**Results for crystals that contain oxygen: minimum direct gaps**

Below: minimum direct gaps for 12 crystals that contain oxygen, as calculated with HLE17 in VASP. Structures used here came from an earlier relaxation with HSE06. The column for mean atomic mass came from the chemical formula alone, not from any calculation.

| crystal | structure | minimum direct gap (eV) | mean atomic mass (u) |
|---|---|---|---|
| Ba2HfTiO6 | P4/mmm | 2.2 | 59.7 |
| InCuO2 | R-3m | 1.5 | 52.6 |
| Ag2MoO4 | spinel | 3.4 | 53.7 |
| InCuSi2O6 | R3 | 1.2 | 33.1 |
| K2MoO4 | spinel | 4.7 | 34.0 |
| In2O3 | R-3c | 2.1 | 55.5 |
| HfO2 | P4_2/nmc | 5.0 | 70.2 |
| Sr2NbAlO6 | P4/mmm | 1.3 | 39.1 |
| ZrO2 | P2_1/c | 4.1 | 41.1 |
| TaNO | P2_1/c | 2.4 | 70.3 |
| ZrGeO4 | I4_1/a | 4.5 | 38.0 |
| NbO2 | I4_1/a | 0.8 | 41.6 |

At the top of the range for minimum direct gap stood HfO2 with 5.0 eV, and at the bottom stood NbO2 with 0.8 eV. Across these crystals, the minimum direct gap showed no clear dependence on the mean atomic mass. Although the mean atomic mass was almost equal for HfO2 and TaNO (70.2 u, 70.3 u), the minimum direct gap was 5.0 eV for HfO2 and 2.4 eV for TaNO. The mean minimum direct gap was 1.6 eV among the 3 crystals that contain indium and 3.2 eV among the rest.